Calculated values only: density and volume per atom of 15 crystals that contain tantalum, obtained with SIESTA 5.4.2 at the LDA level. The mean atomic mass is not a calculated result. It follows directly from the formula.

```
crystal     structure  density (g/cm³)  mean atomic mass (u)  volume per atom (Å³)
TaB              Cmcm            14.64                  95.9                  10.9
HfTa2NbC4         R3m            12.80                  85.2                  11.0
TaNb3O8          P2/m             7.10                  49.0                  11.4
Hf3TaC4         Pm-3m            13.71                  95.6                  11.6
TiTaVSi6           P2             6.23                  49.8                  13.3
Ta3NbO10           Pm             7.00                  56.8                  13.5
TaNbO5         Pmn2_1             6.21                  50.6                  13.5
TaNbO5           Pmm2             6.20                  50.6                  13.5
Ta3Nb3P4N2         P1             9.80                  81.1                  13.7
TaVW2O11          R3m             6.04                  51.7                  14.2
Ba3SrTa2O9      P-3m1             7.49                  67.0                  14.9
TaW6             C2/m            19.45                 183.4                  15.7
TaW              Amm2            18.70                 182.4                  16.2
TaW3Se6S2          Pm             9.17                 105.9                  19.2
TaAu3S4         P-43m             7.56                 112.5                  24.7
```

- At 19.45 g/cm³, the density of TaW6 is the highest in the set, while TaVW2O11 sits at the bottom with 6.04 g/cm³.
- Sorting by density puts the crystals roughly, but not strictly, in order of rising mean atomic mass.
- Compare TaNb3O8 with TaVW2O11. The density of TaNb3O8 is 7.10 g/cm³, that of TaVW2O11 6.04 g/cm³, and yet the mean atomic mass of TaNb3O8 (49.0 u) is lower than that of TaVW2O11 (51.7 u).
- Volume per atom of TaVW2O11 is 14.2 Å³, against 11.4 Å³ for TaNb3O8. That is why TaVW2O11 is the less dense of the two even with heavier atoms. Density is mean atomic mass over volume per atom.
- Mean density: 6.67 g/cm³ for the 6 crystals that contain oxygen, 12.45 g/cm³ for all others.